### Computed Poisson's ratio and maximum zone-centre phonon frequency without LO shift across crystals that contain sodium

Collected below are 8 crystals that contain sodium and their Poisson's ratio and maximum zone-centre phonon frequency without LO shift, each value the result of a PBE calculation in VASP 6.6.1.

\begin{tabular}{lrrr}
\hline
crystal & structure & Poisson's ratio & max. phonon at Γ, no LO shift (cm⁻¹) \\
\hline
NaMgSb & P4/nmm & 0.2595 & 274 \\
Na2LiSbI6 & P4/m & 0.3513 & 158 \\
CsNaF2 & R-3m & 0.3187 & 254 \\
NaCu3SO & R3m & 0.4379 & 556 \\
NaLaSO & P4/nmm & 0.3072 & 464 \\
Na2CdGe & F-43m & 0.3003 & 180 \\
Na2CdSi & F-43m & 0.3027 & 201 \\
Na2HCl & R-3m & 0.2614 & 650 \\
\hline
\end{tabular}

Na2HCl tops the list for maximum zone-centre phonon frequency without LO shift with 650 cm⁻¹, while Na2LiSbI6 comes last with 158 cm⁻¹. No clear pattern links Poisson's ratio and maximum zone-centre phonon frequency without LO shift among these crystals.